Crystals that contain indium: maximum zone-centre phonon frequency without LO shift and bulk modulus

We ran PET-OMat-S in UPET on 15 crystals that contain indium. What came out is the maximum zone-centre phonon frequency without LO shift and bulk modulus you see in the table.

| crystal | structure | max. phonon at Γ, no LO shift (cm⁻¹) | bulk modulus (GPa) |
|---|---|---|---|
| ScAl2InN4 | P3m1 | 773.9 | 152 |
| Al5Ga2InN8 | P-42m | 771.9 | 175 |
| ScAl2InN4 | R-3m | 695.1 | 203 |
| InFe3O6 | R3 | 613.0 | 172 |
| In4C3N | Pm-3m | 465.1 | 136 |
| Al4In3As4P3 | R3m | 429.7 | 63 |
| Al3In2As5 | R3m | 360.5 | 58 |
| In2Se2S | Imm2 | 326.4 | 19 |
| AlInTe3 | P6_3/mmc | 289.2 | 40 |
| InN | rock salt | 256.8 | 150 |
| In2Fe3 | R-3m | 249.0 | 86 |
| Ga4In4SbAs7 | Amm2 | 236.0 | 51 |
| In6Sb5As | P-4m2 | 186.0 | 40 |
| NaInTe2 | R-3m | 156.7 | 28 |
| LuMgIn3Tl3 | P-4m2 | 127.0 | 39 |

Now compare the maximum zone-centre phonon frequency without LO shift with the bulk modulus. A higher maximum zone-centre phonon frequency without LO shift mostly comes with a higher bulk modulus. But look at In2Se2S and Ga4In4SbAs7. In2Se2S has the higher maximum zone-centre phonon frequency without LO shift, 326.4 cm⁻¹ against 236.0 cm⁻¹. Yet its bulk modulus is lower: 19 GPa against 51 GPa. Same thing with Al4In3As4P3 and InN. Look at maximum zone-centre phonon frequency without LO shift first. Al4In3As4P3 is at 429.7 cm⁻¹ and InN is at 256.8 cm⁻¹, so Al4In3As4P3 has the higher maximum zone-centre phonon frequency without LO shift. Now bulk modulus. Al4In3As4P3 is at 63 GPa and InN is at 150 GPa. So the bulk modulus of Al4In3As4P3 is lower. Which crystal has the highest bulk modulus? That's ScAl2InN4 (R-3m), at 203 GPa. The lowest belongs to In2Se2S, at 19 GPa.